Calculated outward shift of the neighbours and maximum shift of a host atom for point defects in crystals that contain silicon

Calculations with optB88-vdW in CP2K gave the outward shift of the neighbours and maximum shift of a host atom for 7 point defects in crystals that contain silicon, which are tabulated below.

<table>
<tr><th>crystal</th><th>crystal structure</th><th>defect</th><th>mean outward shift of neighbours (Å)</th><th>max. shift of a host atom (Å)</th></tr>
<tr><td>Si11C</td><td>Pm</td><td>Si vacancy (site 8 of 11), cell of 23 atoms</td><td>0.2</td><td>0.70</td></tr>
<tr><td>SiGe11</td><td>Cm</td><td>Ge vacancy (site 3 of 11), cell of 23 atoms</td><td>-0.2</td><td>0.47</td></tr>
<tr><td>Si3Ge4Sn</td><td>Pmm2</td><td>Si vacancy (site 2 of 2), cell of 31 atoms</td><td>-0.2</td><td>0.43</td></tr>
<tr><td>Hf2SiSnO8</td><td>I-4m2</td><td>Hf vacancy (8-fold site), cell of 23 atoms</td><td>0.3</td><td>0.36</td></tr>
<tr><td>Ni2Si</td><td>Pnma</td><td>Ni vacancy (site 1 of 2), cell of 23 atoms</td><td>0.0</td><td>0.08</td></tr>
<tr><td>Si3Ge7</td><td>R3m</td><td>Si-on-Ge antisite (site 5 of 7), cell of 30 atoms</td><td>0.0</td><td>0.05</td></tr>
<tr><td>SiGe4</td><td>C2/m</td><td>Ge-on-Si antisite, cell of 30 atoms</td><td>0.1</td><td>0.05</td></tr>
</table>

The maximum shift of a host atom and the outward shift of the neighbours did not follow each other in any evident way.